Mean nearest-neighbour distance, maximum zone-centre phonon frequency without LO shift, density and minimum optical phonon frequency across crystals of two elements

For 16 crystals of two elements, mean nearest-neighbour distance, maximum zone-centre phonon frequency without LO shift, density and minimum optical phonon frequency were calculated with PET-OMAD-S in UPET 0.3.1 and are tabulated below.

\begin{tabular}{lrrrrr}
\hline
crystal & structure & mean nearest-neighbour distance (Å) & max. phonon at Γ, no LO shift (cm⁻¹) & density (g/cm³) & min. optical phonon at Γ (cm⁻¹) \\
\hline
Cd7Pt3 & Im-3m & 2.7489 & 196 & 11.1 & 16 \\
LaMg2 & cubic Laves & 3.2479 & 281 & 3.8 & 42 \\
NaAu2 & cubic Laves & 2.9147 & 205 & 11.7 & 52 \\
TiS2 & P4\_2/mnm & 2.3515 & 398 & 3.3 & 54 \\
PtGe2 & Pnnm & 2.4975 & 234 & 10.8 & 64 \\
Al4Pt & I4/mmm & 2.7352 & 310 & 6.5 & 75 \\
SiGe3 & C2/m & 2.3915 & 446 & 4.6 & 82 \\
CaGe & Cmcm & 2.8236 & 218 & 3.9 & 89 \\
NbN & wurtzite & 1.9745 & 575 & 6.9 & 112 \\
AgO & P4\_2/mmc & 2.1154 & 484 & 7.2 & 114 \\
ZrO2 & Pca2\_1 & 2.0647 & 699 & 6.1 & 114 \\
ZrO2 & I4\_1/amd & 2.0623 & 604 & 4.8 & 120 \\
PtMo & P4/mmm & 2.6943 & 186 & 16.3 & 135 \\
GeC & R-3m & 1.7733 & 959 & 5.8 & 137 \\
SiC & P-3m1 & 1.8129 & 971 & 3.1 & 154 \\
LuB2 & P6/mmm & 2.0957 & 713 & 10.0 & 236 \\
\hline
\end{tabular}

Extremes of minimum optical phonon frequency: LuB2 at 236 cm⁻¹ and Cd7Pt3 at 16 cm⁻¹. Crystals with a larger mean nearest-neighbour distance mostly have a lower minimum optical phonon frequency. CaGe and TiS2 run against this trend. The mean nearest-neighbour distance of CaGe is larger (2.8236 Å against 2.3515 Å), but its minimum optical phonon frequency is higher (89 cm⁻¹ against 54 cm⁻¹). The trend also fails for PtMo versus NbN, where the larger mean nearest-neighbour distance of PtMo (2.6943 Å vs. 1.9745 Å) is accompanied by a higher minimum optical phonon frequency (135 cm⁻¹ vs. 112 cm⁻¹).